In the table, 12 crystals that contain calcium are listed together with their band gaps, obtained from HSEsol calculations performed in VASP 6.6.1. These calculations start from structures relaxed with a different method, r2SCAN. Unlike the other columns, the mean atomic mass is obtained directly from the composition.

| crystal | mean atomic mass (u) | band gap (eV) |
|---|---|---|
| CaZrO3 (Pnma) | 36 | 3.79 |
| BaCaTi2O6 (Amm2) | 37 | 3.45 |
| CaTiO3 (Pnma) | 27 | 3.77 |
| BaCaHf2O6 (P4/mmm) | 63 | 5.11 |
| CaFeAsF (P4/nmm) | 47 | 0.00 |
| Ba3Sr2CaO6 (P-62m) | 60 | 4.03 |
| CaCd2Sb2 (P-3m1) | 102 | 0.73 |
| Ca3BiN (Pm-3m) | 69 | 1.02 |
| BaCaZr2O6 (Cmmm) | 46 | 4.60 |
| SrCaRu2O6 (Imm2) | 43 | 0.00 |
| Ca2TaAlO6 (Fm-3m) | 38 | 5.07 |
| SrCaSn2Se6 (Imm2) | 84 | 0.30 |

Separating the 8 crystals that contain oxygen from the others gives mean band gaps of 3.73 eV and 0.51 eV, respectively. The mean atomic masses and band gaps in the table show no consistent connection.